The maximum shift of a host atom and outward shift of the neighbours shown in the table for 9 point defects in crystals that contain oxygen are not measured but computed, using PET-OMat-S+D3(BJ) as implemented in UPET 0.3.1.

| crystal | crystal structure | defect | max. shift of a host atom (Å) | mean outward shift of neighbours (Å) |
|---|---|---|---|---|
| MgAlGaO4 | Imma | Al vacancy, cell of 27 atoms | 0.27 | 0.24 |
| AlInCdO4 | R3m | In vacancy, cell of 27 atoms | 0.24 | 0.19 |
| Ti2AlCuO6 | R3 | Al vacancy, cell of 39 atoms | 0.32 | 0.18 |
| NaAlSi2O6 | C2/c | Si vacancy, cell of 39 atoms | 0.27 | 0.06 |
| NaFeO2 | C2/m | Na vacancy, cell of 31 atoms | 0.10 | 0.05 |
| AgCNO | Cmcm | C-on-N antisite, cell of 32 atoms | 0.14 | 0.04 |
| GeSnO4 | Pmn2_1 | Sn vacancy, cell of 23 atoms | 0.19 | 0.04 |
| NiO2 | P-3m1 | Ni vacancy, cell of 26 atoms | 0.04 | 0.01 |
| NaAgO | I4/mmm | Ag-on-Na antisite, cell of 36 atoms | 0.09 | 0.00 |

Of all the crystals in the table, the Al vacancy in MgAlGaO4 has the largest outward shift of the neighbours, at 0.24 Å, whereas the Ag-on-Na antisite in NaAgO has the smallest outward shift of the neighbours, at 0.00 Å. Crystals with a larger outward shift of the neighbours tend to have a larger maximum shift of a host atom as well, although this is a tendency rather than a strict rule. Compare the Al vacancy in MgAlGaO4 with the Al vacancy in Ti2AlCuO6: the Al vacancy in MgAlGaO4 has the larger outward shift of the neighbours, 0.24 Å against 0.18 Å, while its maximum shift of a host atom of 0.27 Å is smaller than the 0.32 Å of the Al vacancy in Ti2AlCuO6.